Below are 9 crystals of three elements with their maximum atomic spin moments. The values come from calculations with RPBE, run in GPAW. All structures had been relaxed with PBEsol first. That is a different method from the one used here. The calculations do not give the mean atomic mass. The formula does.

```
crystal   structure  max. spin moment of an atom (μB)  mean atomic mass (u)
MnCoB2       Pmn2_1                              1.65                  33.9
GeFe2O4      spinel                              3.52                  35.5
CrMoC2         R-3m                              1.70                  43.0
TiTaO4         Cmmm                              0.36                  48.8
CrGaP         P-62m                              0.65                  50.9
Fe6CuSn4       R-3m                              2.17                  79.4
Nb5CrGa2      P-4m2                              1.47                  82.0
CeAg2Si2     I4/mmm                              0.56                  82.4
FeAuSe2        Amm2                              2.93                 102.7
```

- The maximum atomic spin moment ranges from 0.36 μB for TiTaO4 to 3.52 μB for GeFe2O4.
- In this table, the maximum atomic spin moment does not follow the mean atomic mass in any clear way.
- Among the crystals, 3 contain iron. On average, their maximum atomic spin moment is 2.87 μB. The remaining crystals average 1.06 μB.